# Calculated lattice parameter a and density for crystals with the zinc-blende structure

Scope: 6 crystals with the zinc-blende structure. Quantities: lattice parameter a and density. All were calculated with PBE+rVV10 in VASP.

| crystal | a (Å) | density (g/cm³) |
|---|---|---|
| GaSb | 6.18 | 5.4 |
| InAs | 6.16 | 5.4 |
| HgS | 5.96 | 7.3 |
| GaAs | 5.72 | 5.1 |
| ZnSe | 5.71 | 5.2 |
| BeTe | 5.65 | 5.0 |

The lattice parameter a of GaSb is the largest in the set (6.18 Å). The lattice parameter a of BeTe is the smallest (5.65 Å). Crystals with a higher density mostly have a larger lattice parameter a as well. Compare HgS and GaSb. Density: 7.3 g/cm³ and 5.4 g/cm³. Lattice parameter a: 5.96 Å and 6.18 Å. So HgS has the higher density but the smaller lattice parameter a.